## Crystals of three elements compared by density, volume per atom and density of states near the Fermi level

For this exercise we calculated the density, volume per atom and density of states near the Fermi level of 9 crystals of three elements with PBEsol, using VASP, and collected the results in the table.

```json
[
  {"crystal": "Co6NiPt (P4/mmm)", "density (g/cm³)": 11.411, "volume per atom (Å³)": 11.048, "DOS within 0.2 eV of the Fermi level (states/eV per atom)": 1.112},
  {"crystal": "Mn5Co4Ni (P4/mmm)", "density (g/cm³)": 8.398, "volume per atom (Å³)": 11.254, "DOS within 0.2 eV of the Fermi level (states/eV per atom)": 0.844},
  {"crystal": "Ru4SiC3 (R3)", "density (g/cm³)": 8.595, "volume per atom (Å³)": 11.312, "DOS within 0.2 eV of the Fermi level (states/eV per atom)": 0.478},
  {"crystal": "SrFe2O3 (Cmmm)", "density (g/cm³)": 5.367, "volume per atom (Å³)": 12.753, "DOS within 0.2 eV of the Fermi level (states/eV per atom)": 0.752},
  {"crystal": "TiWSi (P-62m)", "density (g/cm³)": 9.731, "volume per atom (Å³)": 14.777, "DOS within 0.2 eV of the Fermi level (states/eV per atom)": 0.877},
  {"crystal": "LaRuGe3 (I4mm)", "density (g/cm³)": 7.811, "volume per atom (Å³)": 19.466, "DOS within 0.2 eV of the Fermi level (states/eV per atom)": 0.384},
  {"crystal": "CdAg2Sn (Pm)", "density (g/cm³)": 9.524, "volume per atom (Å³)": 19.479, "DOS within 0.2 eV of the Fermi level (states/eV per atom)": 0.283},
  {"crystal": "CaSi2Ge2 (P-3m1)", "density (g/cm³)": 3.868, "volume per atom (Å³)": 20.736, "DOS within 0.2 eV of the Fermi level (states/eV per atom)": 0.264},
  {"crystal": "CuAsSe2 (P-4m2)", "density (g/cm³)": 5.513, "volume per atom (Å³)": 22.319, "DOS within 0.2 eV of the Fermi level (states/eV per atom)": 0.361}
]
```

In most cases, the crystal with the larger volume per atom has the lower density of states near the Fermi level. The tendency does not hold for TiWSi and Ru4SiC3. The volume per atom of TiWSi is larger, 14.777 Å³ against 11.312 Å³, but its density of states near the Fermi level, 0.877 states/eV per atom, is higher than that of Ru4SiC3, 0.478 states/eV per atom.